**Table of mean nearest-neighbour distance and formation energy for crystals that contain manganese**

The table lists mean nearest-neighbour distance and formation energy for 7 crystals that contain manganese, calculated at the SevenNet-l3i5 level with SevenNet 0.13.0. The mean atomic mass needs no calculation of the crystal and is derived from the formula alone.

```
crystal      structure  mean nearest-neighbour distance (Å)  mean atomic mass (u)  formation energy (eV/atom)
MnFeMo4B4         P4/m                               2.1360                 53.78                       −0.45
MnCoNi2          F-43m                               2.4270                 57.81                        0.03
MnCo2Ge        Heusler                               2.4831                 61.36                       −0.28
MnFeGe2           P2_1                               2.4011                 64.01                       −0.16
La4Mn3FeSi4      I-42m                               2.5996                 74.05                       −0.55
CaMnTe2           C2/m                               3.0258                 87.55                       −0.82
MnCoTe2           Pmma                               2.5827                 92.27                       −0.02
```

As a rule, though not strictly, mean atomic masses and mean nearest-neighbour distances rise together in this table. The tendency does not hold for MnFeGe2 and MnCoNi2. With a higher mean atomic mass (64.01 u against 57.81 u), MnFeGe2 still has a smaller mean nearest-neighbour distance (2.4011 Å against 2.4270 Å). CaMnTe2 has the largest mean nearest-neighbour distance in the table (3.0258 Å), and MnFeMo4B4 has the smallest mean nearest-neighbour distance (2.1360 Å).